# Table of formation energy, density of states near the Fermi level and mean nearest-neighbour distance for crystals of space group R-3m

Formation energy, density of states near the Fermi level and mean nearest-neighbour distance were calculated for 13 crystals of space group R-3m with TM in VASP and are collected below.

| crystal | formation energy (eV/atom) | DOS within 0.2 eV of the Fermi level (states/eV per atom) | mean nearest-neighbour distance (Å) |
|---|---|---|---|
| PtIr | 0.0885 | 1.3 | 2.7303 |
| RhIr | -0.0154 | 1.1 | 2.6957 |
| CuPdO2 | -0.4585 | 0.8 | 1.9647 |
| Ta2Al3Co | -0.4204 | 0.8 | 2.5865 |
| InSb | 0.0079 | 0.6 | 3.0048 |
| Ti3C2 | -0.8239 | 0.5 | 2.1051 |
| Hf3C2 | -0.9027 | 0.5 | 2.2504 |
| Sc2AsTe | -1.3821 | 0.4 | 2.7578 |
| Sc2AsO | -2.0358 | 0.4 | 2.4243 |
| Sc2AsSe | -1.6143 | 0.4 | 2.6983 |
| Sc2AsS | -1.7431 | 0.4 | 2.6587 |
| Ta3C2 | -0.7124 | 0.3 | 2.1831 |
| CoPdO2 | -0.9766 | 0.2 | 1.9261 |

Where the formation energy is higher, the density of states near the Fermi level is mostly higher too. Exception: CoPdO2 has the higher formation energy (-0.9766 eV/atom vs -2.0358 eV/atom for Sc2AsO), but its density of states near the Fermi level is lower (0.2 states/eV per atom vs 0.4 states/eV per atom). Range of density of states near the Fermi level: from 0.2 states/eV per atom for CoPdO2 to 1.3 states/eV per atom for PtIr.